For 7 crystals that contain molybdenum, we calculated the Fermi velocity and density of states near the Fermi level with RPBE, using Elk, and collect the results in the following table. We did not relax the structures again. They had already been relaxed with PBEsol. The mean atomic mass is given for reference. It depends only on the formula and was not computed.

```
crystal,structure,mean Fermi velocity (×10⁵ m/s),DOS within 0.2 eV of the Fermi level (states/eV per atom),mean atomic mass (u)
TiNiWMo,F-43m,2.64,1.253,96.59
NbNiWMo,F-43m,2.64,1.210,107.85
TiNbMo2,Heusler,5.12,1.077,83.17
MoAs,I4_1md,3.42,0.699,85.44
TaNbMo2,Heusler,7.97,0.590,116.44
WMo2,I4/mmm,7.18,0.566,125.25
NbWMo2,Heusler,6.93,0.491,117.16
```

In most cases, a higher density of states near the Fermi level goes together with a lower Fermi velocity. The trend does not hold for TaNbMo2 and NbWMo2. Although TaNbMo2 has the higher density of states near the Fermi level of the two (0.590 states/eV per atom against 0.491 states/eV per atom), its Fermi velocity is higher than that of NbWMo2 (7.97 ×10⁵ m/s against 6.93 ×10⁵ m/s).